Outward shift of the neighbours and maximum shift of a host atom of zirconium vacancies

Here we have 7 zirconium vacancies, and for each one the table lists the outward shift of the neighbours and maximum shift of a host atom, which we calculated with r2SCAN+D3(BJ) in the unnamed code.

```
crystal      crystal structure                                               defect  mean outward shift of neighbours (Å)  max. shift of a host atom (Å)
ZrTiH2                    Pmmm                         Zr vacancy, cell of 31 atoms                                 -0.18                            0.3
Zr2Hf3Se7S3               P3m1           Zr vacancy (site 1 of 2), cell of 44 atoms                                 -0.13                            0.1
Zr3Se4S2                 P-3m1          Zr vacancy (next to 6 Se), cell of 35 atoms                                 -0.07                            0.1
ZrHfTe2Se2                P2/m                         Zr vacancy, cell of 23 atoms                                  0.07                            0.5
ZrTi2N3                 I4/mmm                         Zr vacancy, cell of 29 atoms                                  0.07                            0.1
Zr2TiSe4S2                P3m1  Zr vacancy (next to 3 S and 3 Se), cell of 35 atoms                                  0.21                            1.1
Zr3TiTe7Se                P3m1           Zr vacancy (site 3 of 3), cell of 35 atoms                                  0.38                            0.9
```

Take the 4 crystals that contain titanium. Their mean maximum shift of a host atom is 0.6 Å. For the remaining crystals it's 0.2 Å. A crystal with a larger maximum shift of a host atom here usually also has a larger outward shift of the neighbours, though it isn't a strict rule. Against the trend, the Zr vacancy in ZrTiH2 has a larger maximum shift of a host atom than the Zr vacancy in Zr3Se4S2, 0.3 Å against 0.1 Å, and an outward shift of the neighbours that is smaller, -0.18 Å against -0.07 Å.